Calculations with r2SCAN+rVV10 in VASP give the effective electron mass, effective hole mass and band gap of the 19 crystals of space group Cm collected in the table.

| crystal | electron mass (mₑ) | hole mass (mₑ) | band gap (eV) |
|---|---|---|---|
| Nb2O5 | 2.760 | 2.001 | 3.0 |
| Ta2O5 | 2.385 | 2.228 | 3.6 |
| AgCNO | 0.934 | 1.567 | 2.5 |
| PtSn2Se3S3 | 0.742 | 0.657 | 1.1 |
| Mo4TeS7 | 0.615 | 0.910 | 0.7 |
| WMo3Te5S3 | 0.614 | 1.878 | 0.6 |
| AlB2AsN2 | 0.478 | 1.115 | 1.6 |
| Al3B4N7 | 0.464 | 1.289 | 3.4 |
| Y3Sc2In3N8 | 0.411 | 0.558 | 1.6 |
| Ge3Sn5O8 | 0.387 | 1.095 | 1.7 |
| AlB2SbN2 | 0.380 | 0.404 | 0.5 |
| Ga3AsSeS2 | 0.369 | 0.409 | 0.3 |
| YSc4InN6 | 0.325 | 0.426 | 0.9 |
| GaInS2 | 0.303 | 0.445 | 1.9 |
| ScAlIn2N4 | 0.207 | 1.351 | 1.7 |
| Sn8Te5S3 | 0.182 | 0.425 | 0.6 |
| Zn4Te3S | 0.173 | 0.287 | 1.1 |
| Bi3SbTe5Se | 0.139 | 0.147 | 0.5 |
| Cd4Te3S | 0.106 | 0.247 | 0.8 |

Crystals with a larger band gap mostly have a larger effective hole mass as well. Compare GaInS2 with WMo3Te5S3. The band gap of GaInS2 is 1.9 eV, that of WMo3Te5S3 0.6 eV, and yet the effective hole mass of GaInS2 (0.445 mₑ) is smaller than that of WMo3Te5S3 (1.878 mₑ). Looking down the column for band gap, we find the largest value for Ta2O5 (3.6 eV) and the smallest for Ga3AsSeS2 (0.3 eV). Dividing the table into the 4 crystals that contain oxygen and those that do not gives mean band gap values of 2.7 eV and 1.2 eV respectively.